Computed maximum zone-centre phonon frequencies without LO shift of crystals that contain tungsten

We calculated the maximum zone-centre phonon frequencies without LO shift of 9 crystals that contain tungsten. The method was r2SCAN, and the program was the unnamed code. The results are in the table. The mean atomic mass was not a result of the calculations. It followed from the formula.

<table>
<tr><th>crystal</th><th>mean atomic mass (u)</th><th>max. phonon at Γ, no LO shift (cm⁻¹)</th></tr>
<tr><td>TaAlW (P-6m2)</td><td>131</td><td>250.11</td></tr>
<tr><td>WMoO6 (P4cc)</td><td>47</td><td>1053.36</td></tr>
<tr><td>WO3 (ReO3 type)</td><td>58</td><td>576.52</td></tr>
<tr><td>TaWMo2 (Cmm2)</td><td>139</td><td>250.32</td></tr>
<tr><td>NbAlWC (P-6m2)</td><td>79</td><td>651.08</td></tr>
<tr><td>Nb2WCN2 (P-6m2)</td><td>68</td><td>682.07</td></tr>
<tr><td>VW3 (Cmmm)</td><td>151</td><td>273.37</td></tr>
<tr><td>TaWAs2 (Pmm2)</td><td>129</td><td>273.24</td></tr>
<tr><td>TiAl2W3C2 (P3m1)</td><td>85</td><td>691.65</td></tr>
</table>

We saw a tendency in the table. Where the mean atomic mass was higher, the maximum zone-centre phonon frequency without LO shift was mostly lower. TiAl2W3C2 went against this. Its mean atomic mass was higher than that of WO3 (85 u against 58 u). Yet its maximum zone-centre phonon frequency without LO shift was higher: 691.65 cm⁻¹ against 576.52 cm⁻¹. Of all the crystals, WMoO6 reached the highest maximum zone-centre phonon frequency without LO shift: 1053.36 cm⁻¹. TaAlW had the lowest maximum zone-centre phonon frequency without LO shift: 250.11 cm⁻¹. Among the crystals that contain tantalum, 3 in all, the maximum zone-centre phonon frequency without LO shift averaged 257.89 cm⁻¹. The remaining crystals averaged 654.67 cm⁻¹.